### Crystals of space group R32 compared by lattice parameter a and minimum direct gap

None of the values in this table are measured. The lattice parameter a and minimum direct gap of these 12 crystals of space group R32 come from optB88-vdW calculations carried out in SIESTA 5.4.2. The mean atomic mass in the table is not a calculated result. It follows directly from the chemical formula.

| crystal | mean atomic mass (u) | a (Å) | minimum direct gap (eV) |
|---|---|---|---|
| SrAl2SnO6 | 35.6 | 5.3302 | 0.509 |
| Y2SnPbO6 | 60.0 | 5.9882 | 1.071 |
| Y2TiPbO6 | 52.9 | 5.8895 | 1.661 |
| Y2ZrPbO6 | 57.2 | 5.9827 | 1.970 |
| LaAl2BiO6 | 49.8 | 5.4233 | 2.701 |
| SrZrAl2O6 | 32.9 | 5.3128 | 3.428 |
| SrHfAl2O6 | 41.6 | 5.3044 | 3.690 |
| LaScAl2O6 | 33.4 | 5.3042 | 3.748 |
| LuAlO3 | 50.0 | 5.3195 | 4.148 |
| YAlO3 | 32.8 | 5.4008 | 4.163 |
| ScAlO3 | 24.0 | 5.1165 | 4.457 |
| LaLuAl2O6 | 46.4 | 5.3572 | 4.784 |

In most cases, going to a crystal with a larger lattice parameter a also brings a higher mean atomic mass. YAlO3 and SrHfAl2O6 run against this: YAlO3 has the larger lattice parameter a (5.4008 Å against 5.3044 Å), yet its mean atomic mass is lower (32.8 u against 41.6 u). The same thing happens for LaLuAl2O6 and LuAlO3. Although LaLuAl2O6 has the larger lattice parameter a of the two (5.3572 Å compared with 5.3195 Å), its mean atomic mass (46.4 u) is lower than that of LuAlO3 (50.0 u). With 5.3042 Å and 5.3195 Å, LaScAl2O6 and LuAlO3 are almost equal in lattice parameter a, yet the mean atomic mass is 33.4 u for LaScAl2O6 and 50.0 u for LuAlO3.